The following table gives calculated bulk modulus and density for 8 crystals of two elements. The calculations used optB88-vdW and were carried out with CP2K. The column of mean atomic mass is computed from composition, not from the calculations.

```
crystal  structure  mean atomic mass (u)  bulk modulus (GPa)  density (g/cm³)
GaP       P6_3/mmc                 50.35                  39            3.299
InSe         P-6m2                 96.90                  26            5.221
SrB6         Pm-3m                 21.78                 148            3.457
InN      rock salt                 64.41                 155            8.055
InN       wurtzite                 64.41                 121            6.565
ZrSe2    CdI2 type                 83.06                  34            5.276
YB6          Pm-3m                 21.97                 172            3.727
PdP2          Pa-3                 56.12                 134            5.718
```

Across the table, the mean atomic mass mostly falls as the bulk modulus rises, though not in every case. InN (rock salt) and GaP run against the tendency: with a bulk modulus of 155 GPa against 39 GPa, InN (rock salt) has the higher bulk modulus, whereas its mean atomic mass, 64.41 u against 50.35 u, is higher. Within the table, the bulk modulus is highest for YB6, at 172 GPa, and lowest for InSe, at 26 GPa.